**Calculated band gap, lattice parameter c, density and bulk modulus of crystals with the wurtzite structure**

Listed: band gap, lattice parameter c, density and bulk modulus of 10 crystals with the wurtzite structure, computed with LDA in Quantum ESPRESSO.

```
crystal  band gap (eV)  c (Å)  density (g/cm³)  bulk modulus (GPa)
ZnO               0.80  5.159            5.941                 163
AlP               1.78  6.299            2.401                  90
SiGe              0.32  6.392            4.036                  85
HgS               0.00  6.715            7.839                  67
InAs              0.00  6.991            5.758                  61
ZnTe              1.32  6.969            5.936                  57
AlSb              0.98  7.092            4.343                  56
HgTe              0.00  7.481            8.102                  47
CdTe              0.62  7.445            6.013                  46
MgTe              2.43  7.339            3.905                  39
```

A tendency is seen: as the density rises, the band gap mostly falls. The trend is not followed by ZnTe and SiGe. The density of ZnTe is higher (5.936 g/cm³, against 4.036 g/cm³ for SiGe), while the band gap of ZnTe, at 1.32 eV, is larger than the 0.32 eV of SiGe. The band gap decreases at each step down the group: ZnTe 1.32 eV, CdTe 0.62 eV, HgTe 0.00 eV.